Crystals of four elements: maximum instantaneous d-shell moment and maximum lasting d-shell moment

The following table gives the maximum instantaneous d-shell moment and maximum lasting d-shell moment of 15 crystals of four elements. The values are results of PBEsol+DMFT calculations carried out in w2dynamics 1.1.5 on the bands of Quantum ESPRESSO 7.5. Geometries were taken from a prior relaxation with PBEsol. The DMFT results are for the paramagnetic state at 600 K. Mean atomic masses were obtained from the formulae rather than computed.

```
crystal,mean atomic mass (u),max. instantaneous moment of a d shell (μB),max. lasting moment of a d shell (μB)
MnCu2SnS4 (I-4),54,4.426,4.37
CaCoNiSn2 (I-4m2),79,1.450,0.50
La2MnNiO6 (R-3),49,3.149,2.96
ZrTiNbN3 (Imm2),46,1.605,0.11
La2MnZnO6 (R-3),49,3.154,2.95
TiTaNbN3 (Amm2),61,1.574,0.13
TaNbVN3 (Amm2),61,1.673,0.07
TiTaSiC3 (Imm2),49,1.498,0.07
Mn2AlCo4Ge (P4/mmm),56,3.522,3.32
SrMnNiAs2 (I-4m2),70,3.045,2.62
Mn4Fe7RhSi4 (P-43m),52,3.150,2.85
FeCu3Se2S2 (P-42m),59,2.698,2.37
MnFeRhSi (F-43m),60,3.571,3.38
CaCoNiGe2 (I-4m2),61,1.419,0.35
LaMnPO (P4/nmm),60,2.360,1.45
```

On the whole, the maximum instantaneous d-shell moment is larger where the maximum lasting d-shell moment is larger. A departure from this is found for CaCoNiSn2 and TaNbVN3. Although the maximum lasting d-shell moment of CaCoNiSn2 is larger (0.50 μB versus 0.07 μB), its maximum instantaneous d-shell moment is smaller (1.450 μB versus 1.673 μB). A mean maximum lasting d-shell moment of 2.99 μB is found for the 8 crystals that contain manganese, and of 0.51 μB for the rest.